The following table gives calculated values for the density, density of states near the Fermi level and volume per atom of 11 crystals that contain molybdenum. The calculations were carried out in ABINIT with PBEsol. The mean atomic mass is included for comparison. It is fixed by the formula and is not a computed result.

```
crystal                    density (g/cm³)  DOS within 0.2 eV of the Fermi level (states/eV per atom)  mean atomic mass (u)  volume per atom (Å³)
Mo2P3 (P-6m2)                         6.21                                                      0.236                  57.0                  15.2
SrMoO3 (cubic perovskite)             6.24                                                      0.352                  46.3                  12.3
NbAlMoC (P-6m2)                       6.91                                                      0.419                  57.0                  13.7
MoAs (NiAs type)                      8.98                                                      0.510                  85.4                  15.8
MoGe (P2_13)                          9.26                                                      0.736                  84.3                  15.1
TiMo5 (P2/m)                          9.52                                                      0.604                  87.9                  15.3
VMo3 (Fm-3m)                          9.56                                                      0.525                  84.7                  14.7
Nb2Mo5 (Fmmm)                         9.92                                                      0.532                  95.1                  15.9
TaNbMo2 (C2/m)                       11.83                                                      0.654                 116.4                  16.3
WMo (R-3m)                           14.56                                                      0.762                 139.9                  16.0
TaRuWMo (F-43m)                      15.11                                                      0.759                 140.5                  15.4
```

When we compare density of states near the Fermi level and density, we find that the two tend to rise together: a higher density of states near the Fermi level mostly goes with a higher density. Not every crystal fits this picture. For MoGe the density of states near the Fermi level is 0.736 states/eV per atom, which is higher than the 0.532 states/eV per atom of Nb2Mo5, but for Nb2Mo5 the density is 9.92 g/cm³, and that of MoGe, 9.26 g/cm³, is lower. Of the crystals in the table, WMo has the highest density of states near the Fermi level, 0.762 states/eV per atom, and Mo2P3 has the lowest, 0.236 states/eV per atom.